# Table of gap between filled and empty levels and maximum shift of a host atom for point defects in crystals that contain zinc

We calculated the gap between filled and empty levels and maximum shift of a host atom of 14 point defects in crystals that contain zinc with PBEsol, using the unnamed code, and collected the results in the table below.

<table>
<tr><th>crystal</th><th>crystal structure</th><th>defect</th><th>gap between filled and empty levels (eV)</th><th>max. shift of a host atom (Å)</th></tr>
<tr><td>ScZnAlO4</td><td>R3m</td><td>O vacancy (next to 1 Al and 3 Zn), −3% biaxial strain in the (0001) plane, cell of 27 atoms</td><td>2.695</td><td>0.28</td></tr>
<tr><td>MgZn3Se2S2</td><td>P3m1</td><td>S vacancy (next to 3 Mg and 1 Zn), cell of 31 atoms</td><td>1.385</td><td>0.56</td></tr>
<tr><td>Zn2Cd2SeS3</td><td>R3m</td><td>S-on-Se antisite, cell of 32 atoms</td><td>1.123</td><td>0.08</td></tr>
<tr><td>Zn5Te2Se2S</td><td>R3m</td><td>Se-on-Te antisite (site 1 of 2), cell of 30 atoms</td><td>0.418</td><td>0.16</td></tr>
<tr><td>Zn5CdTeSe5</td><td>Cm</td><td>Te-on-Zn antisite (site 2 of 5), cell of 36 atoms</td><td>0.281</td><td>0.59</td></tr>
<tr><td>MgZn6Te2Se5</td><td>R3m</td><td>Se vacancy (site 5 of 5), cell of 41 atoms</td><td>0.243</td><td>0.74</td></tr>
<tr><td>Zn2CdHg3Se3S3</td><td>P31m</td><td>S-on-Se antisite, cell of 36 atoms</td><td>0.126</td><td>0.10</td></tr>
<tr><td>ZnCdHg2Te4</td><td>I-4</td><td>Zn-on-Hg antisite (site 2 of 2), cell of 32 atoms</td><td>0.078</td><td>0.15</td></tr>
<tr><td>Zn6Se5S</td><td>P3m1</td><td>Zn interstitial, cell of 49 atoms</td><td>0.000</td><td>0.27</td></tr>
<tr><td>Zn2InCuSe4</td><td>I-42m</td><td>Cu-on-Se antisite, cell of 32 atoms</td><td>0.000</td><td>0.47</td></tr>
<tr><td>ZnIn2O4</td><td>spinel</td><td>Zn-on-In antisite, cell of 28 atoms</td><td>0.000</td><td>0.09</td></tr>
<tr><td>ScZnInO4</td><td>R3m</td><td>In-on-Zn antisite, cell of 49 atoms</td><td>0.000</td><td>0.14</td></tr>
<tr><td>Zn2CdHg2Te5</td><td>Imm2</td><td>Zn vacancy (site 1 of 2), cell of 29 atoms</td><td>0.000</td><td>0.23</td></tr>
<tr><td>BaZnAsF</td><td>P4/nmm</td><td>As vacancy, cell of 31 atoms</td><td>0.000</td><td>0.15</td></tr>
</table>

The maximum shift of a host atom and the gap between filled and empty levels appear unrelated in this table, at least in any clear way. The maximum shift of a host atom is largest for the Se vacancy in MgZn6Te2Se5 (0.74 Å) and smallest for the S-on-Se antisite in Zn2Cd2SeS3 (0.08 Å).